The mean nearest-neighbour distance, surface energy and work function listed here for 10 films with (100) faces that contain antimony are calculated values (PBEsol, VASP).

| crystal | crystal structure | film | mean nearest-neighbour distance (Å) | surface energy (J/m²) | work function (eV) |
|---|---|---|---|---|---|
| SbSe3(100) | P4/mmm | 8.7 Å | 2.66 | 0.1 | 4.54 |
| TiGeSb(100) | P4/nmm | 5.5 Å | 2.71 | 1.5 | 4.33 |
| Ga2In3Sb5(100) | C2 | 5.0 Å | 2.76 | 0.6 | 4.08 |
| Ca4SbPO(100) | I4mm | 11.3 Å | 2.54 | 0.9 | 3.06 |
| Al2InSb3(100) | Imm2 | 6.7 Å | 2.70 | 0.6 | 4.85 |
| NbCo2SbS2(100) | Pmn2_1 | 7.2 Å | 2.25 | 0.2 | 4.54 |
| GaIn2Sb3(100) | I-4m2 | 6.8 Å | 2.74 | 0.5 | 4.60 |
| OsSb2(100) | Pnnm | 14.9 Å | 2.59 | 2.1 | 4.57 |
| SnSb(100) | I-4m2 | 14.9 Å | 3.02 | 0.4 | 4.24 |
| GaNi2Sb(100) | Pmn2_1 | 3.7 Å | 2.39 | 1.2 | 4.51 |

The surface energy ranges from 0.1 J/m² for SbSe3(100) to 2.1 J/m² for OsSb2(100). No consistent trend links mean nearest-neighbour distance and surface energy in these data. Although TiGeSb(100) and Al2InSb3(100) almost match in mean nearest-neighbour distance, at 2.71 Å and 2.70 Å, their surface energies differ clearly, at 1.5 J/m² and 0.6 J/m².